### Surface energy and mean nearest-neighbour distance of films with (010) faces that contain phosphorus

Calculations with PET-MAD-S 1.6 in UPET 0.3.1 gave the surface energy and mean nearest-neighbour distance of 13 films with (010) faces that contain phosphorus. The table below shows the results.

| crystal | crystal structure | film | surface energy (J/m²) | mean nearest-neighbour distance (Å) |
|---|---|---|---|---|
| TaNbP2(010) | Imm2 | 5.0 Å | 2.8 | 2.457 |
| TaNbAsP(010) | Imm2 | 6.8 Å | 2.5 | 2.509 |
| Mo2AsP(010) | Pmc2_1 | 6.4 Å | 2.3 | 2.365 |
| Al2B2PN3(010) | Cm | 5.4 Å | 1.2 | 1.552 |
| AlGa4InAs2P4(010) | Cm | 5.9 Å | 0.9 | 2.378 |
| AlGa2P3(010) | Imm2 | 11.7 Å | 0.9 | 2.337 |
| AlGa2As2P(010) | Imm2 | 6.0 Å | 0.8 | 2.393 |
| Ca4AsPI2(010) | C2/m | 10.9 Å | 0.8 | 2.920 |
| Ga3In2P5(010) | Cm | 8.0 Å | 0.8 | 2.377 |
| AlGa2InP4(010) | Cm | 9.8 Å | 0.8 | 2.361 |
| Al3Ga2AsP4(010) | Cm | 3.9 Å | 0.7 | 2.300 |
| In6AsP5(010) | Cm | 18.8 Å | 0.7 | 2.546 |
| AlIn2As2P(010) | Cm | 4.1 Å | 0.6 | 2.417 |

Ca4AsPI2(010) has the largest mean nearest-neighbour distance in the table (2.920 Å). The smallest belongs to Al2B2PN3(010) (1.552 Å). In this table, the mean nearest-neighbour distance and the surface energy show no clear relation. With a mean nearest-neighbour distance of 2.509 Å, TaNbAsP(010) is close to In6AsP5(010) at 2.546 Å. Yet the surface energy of TaNbAsP(010) is 2.5 J/m², against 0.7 J/m² for In6AsP5(010).